### Table of formation energy, longitudinal speed of sound, c-axis thermal expansion coefficient at 300 K and elastic constant C33 for crystals of three elements

Here we report calculated formation energy, longitudinal speed of sound, c-axis thermal expansion coefficient at 300 K and elastic constant C33 for 7 crystals of three elements. All values come from PBEsol calculations run in Quantum ESPRESSO.

<table>
<tr><th>crystal</th><th>structure</th><th>formation energy (eV/atom)</th><th>longitudinal speed of sound (km/s)</th><th>c-axis thermal expansion coefficient at 300 K (×10⁻⁶/K)</th><th>C33 (GPa)</th></tr>
<tr><td>AlIn2N3</td><td>P-3m1</td><td>-0.256</td><td>6.93</td><td>9.78</td><td>424</td></tr>
<tr><td>TaNbMo2</td><td>P4/mmm</td><td>-0.160</td><td>5.55</td><td>5.26</td><td>418</td></tr>
<tr><td>BaZrO3</td><td>I4/mcm</td><td>-3.394</td><td>6.56</td><td>-2.54</td><td>320</td></tr>
<tr><td>CaMgO2</td><td>R-3m</td><td>-2.850</td><td>8.40</td><td>11.47</td><td>273</td></tr>
<tr><td>LiNbS2</td><td>P6_3/mmc</td><td>-1.432</td><td>6.22</td><td>20.66</td><td>135</td></tr>
<tr><td>BaCu2Se2</td><td>I4/mmm</td><td>-0.878</td><td>3.83</td><td>14.55</td><td>103</td></tr>
<tr><td>Ca2PBr</td><td>R-3m</td><td>-1.650</td><td>4.79</td><td>26.98</td><td>58</td></tr>
</table>

- The c-axis thermal expansion coefficient at 300 K and the elastic constant C33 largely run against each other here: a larger c-axis thermal expansion coefficient at 300 K usually comes with a lower elastic constant C33.
- Compare AlIn2N3 and BaZrO3. AlIn2N3 has the larger c-axis thermal expansion coefficient at 300 K, 9.78 ×10⁻⁶/K against -2.54 ×10⁻⁶/K, yet the elastic constant C33 of AlIn2N3, at 424 GPa, is higher than the 320 GPa of BaZrO3.
- At the top end of the elastic constant C33 values sits AlIn2N3 with 424 GPa. At the bottom end is Ca2PBr with 58 GPa.